Calculated band gap and effective electron mass for crystals that contain chlorine

For 9 crystals that contain chlorine, we calculated the band gap and effective electron mass with LDA, using CP2K 2026.2. The results are collected in the table that follows. Before these calculations, each structure was relaxed with another method, PBE+D3(BJ). Unlike the other columns, the mean atomic mass requires no calculation of the crystal. The formula alone fixes it.

```
crystal        structure  mean atomic mass (u)  band gap (eV)  electron mass (mₑ)
MgZnCl4             C2/m                    39          4.107               0.400
AsPN2Cl4              Cm                    34          2.647               3.006
SbPN2Cl4              Cm                    40          2.251               1.304
As2SeSCl2         P2_1/m                    55          1.156               0.405
As4Se2S2BrCl3         Pm                    59          1.112               0.371
As2SeSBrCl            Pm                    63          1.103               0.349
As4Se2S2Br3Cl         Pm                    66          1.046               0.324
VCl2                C2/m                    41          0.963               1.559
CuTe2Cl           P2_1/c                    89          0.420               0.599
```

The band gap ranges from 0.420 eV for CuTe2Cl up to 4.107 eV for MgZnCl4. On the whole, the mean atomic mass and the band gap move in opposite directions: where the mean atomic mass is higher, the band gap is usually smaller. One exception is As4Se2S2BrCl3. Its mean atomic mass of 59 u is higher than the 41 u of VCl2, but its band gap, at 1.112 eV, is larger than that of VCl2, at 0.963 eV. A calculation of this sort does not reveal whether all of these crystals can be synthesised. Several may exist only on paper.